Below are the ionisation energy, electron affinity and minimum direct gap of 12 films with (11-20) faces. All values were calculated at the PBE level with Quantum ESPRESSO 7.5. Before these calculations, the structures were relaxed with a different method, PBEsol.

\begin{tabular}{lrrrrr}
\hline
crystal & crystal structure & film & ionisation energy (eV) & electron affinity (eV) & minimum direct gap (eV) \\
\hline
Mg2AsI(11-20) & R3m & 11.0 Å & 4.93 & 3.66 & 1.3 \\
Mg2SeS(11-20) & R-3m & 3.8 Å & 5.34 & 3.41 & 1.9 \\
Y2O3(11-20) & P-3m1 & 3.6 Å & 4.54 & 1.76 & 3.1 \\
Ca4Sb2Se(11-20) & P-6m2 & 12.4 Å & 3.62 & 2.74 & 0.9 \\
HfSiC2(11-20) & R3m & 11.5 Å & 3.58 & 3.05 & 0.7 \\
MgZnTe2(11-20) & P3m1 & 8.8 Å & 5.57 & 3.27 & 2.3 \\
HgCdTe2(11-20) & R3m & 9.2 Å & 5.03 & 4.06 & 1.0 \\
TlSbPBr(11-20) & R3m & 7.9 Å & 4.20 & 3.07 & 1.2 \\
Si5Sn(11-20) & P3m1 & 7.9 Å, H-capped & 4.70 & 3.51 & 1.2 \\
Sn2TeSe(11-20) & R-3m & 8.7 Å & 4.49 & 3.92 & 0.6 \\
Cd2TeSe(11-20) & P3m1 & 8.9 Å & 5.53 & 3.97 & 1.6 \\
CaMg2Bi2(11-20) & P-3m1 & 9.5 Å & 4.06 & 3.42 & 0.6 \\
\hline
\end{tabular}

On the whole, the ionisation energy follows the minimum direct gap: where the minimum direct gap is larger, the ionisation energy is usually higher too. An exception is Y2O3(11-20): its minimum direct gap (3.1 eV) is larger than that of HgCdTe2(11-20) (1.0 eV), yet its ionisation energy (4.54 eV) is lower than that of HgCdTe2(11-20) (5.03 eV). A comparison of Ca4Sb2Se(11-20) with Sn2TeSe(11-20) also runs against the trend. With 0.9 eV against 0.6 eV, Ca4Sb2Se(11-20) has the larger minimum direct gap, but its ionisation energy of 3.62 eV is lower than that of Sn2TeSe(11-20), which is 4.49 eV.